Using MACE with MACE-MPA-0+D3(BJ), we calculated the density, formation energy and volume per atom of 8 crystals that contain hafnium, and the results are collected in the table. Values of mean atomic mass follow from the formula alone.

```
crystal,structure,density (g/cm³),formation energy (eV/atom),mean atomic mass (u),volume per atom (Å³)
HfTiI8,C2,5.358,-1.1890,124.16,38.5
HfSn3O8,Immm,7.374,-2.3675,55.22,12.4
ZrHfPb2O6,Pmm2,8.863,-2.7064,78.01,14.6
ZrHfSi2O8,P2,5.573,-3.1312,37.82,11.3
MgHfAl2O6,R32,6.210,-3.2099,35.28,9.4
BaSrHfTiO6,P4/mmm,6.808,-3.4741,54.73,13.4
Sr2HfTiO6,Pmm2,6.294,-3.4890,49.76,13.1
ZrHfO4,I4_1/a,8.164,-3.6609,55.62,11.3
```

HfTiI8 has the largest volume per atom in the table, at 38.5 Å³, and MgHfAl2O6 the smallest, at 9.4 Å³. Sorting by volume per atom shows a tendency: the larger the volume per atom, the higher the mean atomic mass, with some departures. Consider Sr2HfTiO6 and ZrHfO4. Although the volume per atom of Sr2HfTiO6 is larger (13.1 Å³ against 11.3 Å³), its mean atomic mass is lower: 49.76 u against 55.62 u. Splitting the table, the 3 crystals that contain titanium average 21.7 Å³ in volume per atom, while the others average 11.8 Å³.